## Mean nearest-neighbour distance, density and formation energy of crystals that contain arsenic

Calculated values of mean nearest-neighbour distance, density and formation energy for 7 crystals that contain arsenic follow. All runs used AM05 in VASP.

```
crystal,structure,mean nearest-neighbour distance (Å),density (g/cm³),formation energy (eV/atom)
Al2BSb2As,P3m1,2.3685,4.52,0.105
In2AsP,P-4m2,2.5811,5.18,-0.208
Mg3Ni3As4,P-43m,2.4303,5.05,-0.278
RuAs2,Pnnm,2.4295,8.43,-0.418
Al3GaAs2P2,R3m,2.3915,3.47,-0.435
Al2AsP,P-4m2,2.4024,3.06,-0.459
Li18SbAs5,P-62m,2.5591,2.59,-0.655
```

The mean nearest-neighbour distance is largest for In2AsP (2.5811 Å) and smallest for Al2BSb2As (2.3685 Å). Mean nearest-neighbour distance and density show no clear relation in this table. Mg3Ni3As4 and RuAs2 have nearly the same mean nearest-neighbour distance (2.4303 Å and 2.4295 Å) but clearly different density: 5.05 g/cm³ against 8.43 g/cm³.